Screening of crystals of space group I-4m2: net spin moments per atom

Listed below are the net spin moments per atom of 13 crystals of space group I-4m2, as obtained from calculations at the r2SCAN+rVV10 level with VASP. The crystal structures used in these calculations had previously been relaxed with PBEsol. The column for mean atomic mass is derived from the chemical formulae rather than from the calculations.

| crystal | net moment per atom (μB) | mean atomic mass (u) |
|---|---|---|
| HfCoWSi2 | 0.39 | 95 |
| AlCoCuAg | 0.00 | 64 |
| GdYSi4 | 1.16 | 60 |
| TaFeO4 | 0.00 | 50 |
| TaVO4 | 0.33 | 49 |
| HfVO4 | 0.17 | 49 |
| LaGdAs2O8 | 0.58 | 48 |
| LaGdP2O8 | 0.58 | 41 |
| Zn2CuO3 | 0.17 | 40 |
| FeSbO4 | 0.00 | 40 |
| NbFeO4 | 0.00 | 35 |
| TiNbO4 | 0.12 | 34 |
| ErScP2O8 | 0.25 | 34 |

Averaged over the 3 crystals that contain gadolinium, the net spin moment per atom is 0.77 μB. The remaining crystals average 0.14 μB. For the crystals listed, mean atomic mass and net spin moment per atom appear to be unrelated, at least in any clear way.